# Table of minimum direct gap and volume per atom for crystals that contain zirconium

The table lists the minimum direct gap and volume per atom of 11 crystals that contain zirconium. All values were calculated with LDA in Quantum ESPRESSO.

\begin{tabular}{lrrr}
\hline
crystal & structure & minimum direct gap (eV) & volume per atom (Å³) \\
\hline
BaZrSeO2 & P4/mmm & 1.87 & 18.8 \\
ZrGeO3 & Amm2 & 2.96 & 13.6 \\
ZrHfO4 & Pc & 4.21 & 10.9 \\
ZrHfO4 & Cmmm & 3.66 & 12.2 \\
SrZrO3 & cubic perovskite & 3.56 & 13.8 \\
ZrAl2PbO6 & P4/mmm & 2.70 & 9.9 \\
ZrPdSn & half-Heusler & 1.04 & 20.4 \\
ZrS2 & CdI2 type & 1.29 & 21.1 \\
ZrTiO4 & Cmmm & 2.30 & 11.3 \\
ZrSnO4 & Cmmm & 2.24 & 12.2 \\
ZrSeS & P3m1 & 1.11 & 22.3 \\
\hline
\end{tabular}

Crystals with a larger volume per atom mostly have a smaller minimum direct gap. One exception is ZrHfO4 (Cmmm). It has a larger volume per atom than ZrAl2PbO6 (12.2 Å³ against 9.9 Å³), but a larger minimum direct gap (3.66 eV against 2.70 eV). The volume per atom is largest for ZrSeS (22.3 Å³) and smallest for ZrAl2PbO6 (9.9 Å³).